# Crystals that contain silicon: volume per atom and density

This table gives calculated values of the volume per atom and density for 10 crystals that contain silicon, obtained with PET-OMat-S in UPET 0.3.1. The mean atomic masses are determined by the formulas, not by the calculations.

\begin{tabular}{lrrr}
\hline
crystal & mean atomic mass (u) & volume per atom (Å³) & density (g/cm³) \\
\hline
Si5GeN8 (R-3m) & 23.22 & 8.72 & 4.424 \\
ScNbSi2O8 (I-4m2) & 26.84 & 10.74 & 4.151 \\
CoNiSiGe (Pmm2) & 54.59 & 12.26 & 7.392 \\
Si3Pb2C5 (C2) & 55.87 & 13.21 & 7.024 \\
DyCo2Si2 (I4/mmm) & 67.31 & 14.63 & 7.640 \\
NiPt7Si8 (Pm) & 103.06 & 14.94 & 11.457 \\
TiSiGe (C2/c) & 49.53 & 15.15 & 5.427 \\
HfOsSi (P-62m) & 132.27 & 15.80 & 13.901 \\
ZrTaSiGe (Pmn2\_1) & 93.22 & 17.80 & 8.694 \\
Si2GeSn2Pb (P3m1) & 95.57 & 29.74 & 5.337 \\
\hline
\end{tabular}

Sorted by mean atomic mass, the crystals fall roughly into the same order by volume per atom. A higher mean atomic mass usually comes with a larger volume per atom. Si3Pb2C5 and TiSiGe run against this tendency. Although the mean atomic mass of Si3Pb2C5 is higher, 55.87 u as against 49.53 u, its volume per atom (13.21 Å³) is smaller than that of TiSiGe (15.15 Å³). Si2GeSn2Pb has the largest volume per atom in the table (29.74 Å³). The smallest volume per atom is found for Si5GeN8 (8.72 Å³).